For 12 crystals of three elements we calculated the volume per atom and formation energy with PBE in VASP 6.6.1. The values are set out in the following table.

```
crystal             volume per atom (Å³)  formation energy (eV/atom)
Sr2SCl2 (Ibam)                      33.9                      −2.229
K6ZnS4 (P6_3mc)                     29.6                      −1.074
In7Au4Bi (Amm2)                     25.6                      −0.212
AlNi3Bi (P-6m2)                     15.6                      −0.003
Al6Ni3Ag (P-3m1)                    14.9                      −0.438
TbNi5Sn (P6_3/mmc)                  14.3                      −0.366
Mg3As2O8 (P2_1/c)                   13.9                      −2.044
TiTaC2 (P-4m2)                      13.7                      −0.215
NiPtRu2 (Cmmm)                      13.7                       0.142
NbVO5 (Pmn2_1)                      13.5                      −2.480
NdCo4C (P6/mmm)                     12.5                      −0.083
Mn6SnP4 (P-6m2)                     12.5                      −0.406
```

In7Au4Bi and TiTaC2 are almost level on formation energy, at −0.212 eV/atom and −0.215 eV/atom, yet the volume per atom is 25.6 Å³ for the one and 13.7 Å³ for the other. Comparing formation energy with volume per atom across the table shows no obvious pattern.